Calculated Debye temperature, elastic constant C44 and density across crystals that contain vanadium

This table covers 20 crystals that contain vanadium. Its columns show the Debye temperature, elastic constant C44 and density. Each value is the result of a calculation with MACE-MPA-0, done in MACE 0.3.16.

| crystal | structure | elastic Debye temperature (K) | C44 (GPa) | density (g/cm³) |
|---|---|---|---|---|
| VAl3O6 | R3 | 821 | 103 | 4.11 |
| TiVN2 | P-3m1 | 787 | 135 | 5.67 |
| TiV2C2 | R-3m | 735 | 101 | 5.41 |
| K2NbVO6 | Fm-3m | 709 | 93 | 4.27 |
| TaNbVC3 | I4mm | 678 | 154 | 9.34 |
| VO2 | rutile | 671 | 85 | 4.44 |
| Zr2VN3 | I4/mmm | 600 | 88 | 6.70 |
| HfVO4 | P-42_1m | 528 | 89 | 7.04 |
| V2MnFe | P4/mmm | 521 | 91 | 7.49 |
| ZrVMoN3 | I4mm | 510 | 36 | 7.20 |
| VMnAsP | P3m1 | 506 | 165 | 6.35 |
| Nb5VN6 | P-6 | 502 | 69 | 7.39 |
| Hf2VN3 | I4/mmm | 480 | 94 | 11.36 |
| VNiSi | half-Heusler | 463 | 74 | 5.56 |
| V7Ir | I4/mmm | 398 | 58 | 8.45 |
| V7Cu | Im-3m | 391 | 53 | 6.67 |
| VCoGe | P6_3/mmc | 377 | 40 | 8.17 |
| TaVSiC | R3m | 333 | 28 | 8.68 |
| Hf2VRu | P4/mmm | 296 | 53 | 12.01 |
| Hf2VRh | P4/mmm | 293 | 54 | 11.98 |

VMnAsP has the highest elastic constant C44 in the table, at 165 GPa. TaVSiC has the lowest, at 28 GPa. The Debye temperature and the elastic constant C44 tend to rise together. Where the Debye temperature is higher, the elastic constant C44 is usually higher too. The tendency does not hold for K2NbVO6 and VMnAsP. With 709 K against 506 K, K2NbVO6 has the higher Debye temperature, but with 93 GPa against 165 GPa, its elastic constant C44 is lower. A further case involves VO2 and Hf2VN3. With a Debye temperature of 671 K, VO2 is ahead of Hf2VN3, which has 480 K. But the elastic constant C44 of VO2 comes to 85 GPa, and that of Hf2VN3 to 94 GPa. So the elastic constant C44 of VO2 is lower. TaNbVC3 and VO2 have nearly the same Debye temperature, 678 K and 671 K. Their elastic constant C44 differs clearly, though: 154 GPa against 85 GPa.